Point defects in crystals that contain lithium compared by maximum gap near the Fermi level and maximum atomic spin moment

We report here the maximum gap near the Fermi level and maximum atomic spin moment of 11 point defects in crystals that contain lithium. Each value comes from an LAK calculation run in VASP 6.6.1. The crystal structures used here had been relaxed beforehand with PBE.

| crystal | crystal structure | defect | max. gap near the Fermi level (eV) | max. spin moment of an atom (μB) |
|---|---|---|---|---|
| NaLi3H4 | Pm-3m | Hg-doped, cell of 64 atoms | 2.364 | 0.346 |
| KLiTa2O6 | Pmm2 | Ta vacancy, cell of 29 atoms | 2.104 | 0.450 |
| Li2TaNbO6 | R3 | Hg-doped, cell of 40 atoms | 3.374 | 0.228 |
| LiPbIO | C2/m | I interstitial, cell of 25 atoms | 1.845 | 0.300 |
| LiInSnO4 | Pmc2_1 | In vacancy, cell of 27 atoms | 1.405 | 0.544 |
| LiTaNbAgO6 | C2 | Nb interstitial, cell of 31 atoms | 1.270 | 0.646 |
| NaLi7O4 | P-43m | Cd-doped, cell of 48 atoms | 3.291 | 0.194 |
| LiH2N | Fddd | 12.5% Si | 1.689 | 0.258 |
| Li3PO4 | Pmn2_1 | Si-doped, cell of 32 atoms | 6.270 | 0.222 |
| LiBiO3 | R-3c | 8.33% N | 0.450 | 0.772 |
| LiCl | wurtzite | Te-doped, cell of 48 atoms | 3.841 | 0.445 |

Of all entries, Cd-doped NaLi7O4 shows the smallest maximum atomic spin moment, 0.194 μB, and LiBiO3 with 8.33% N the largest, 0.772 μB. The maximum atomic spin moment and the maximum gap near the Fermi level tend to move in opposite directions: a larger maximum atomic spin moment usually comes with a smaller maximum gap near the Fermi level. Not every pair follows the rule. For Te-doped LiCl the maximum atomic spin moment is 0.445 μB and for LiH2N with 12.5% Si it is 0.258 μB, yet the maximum gap near the Fermi level of Te-doped LiCl (3.841 eV) is larger than that of LiH2N with 12.5% Si (1.689 eV).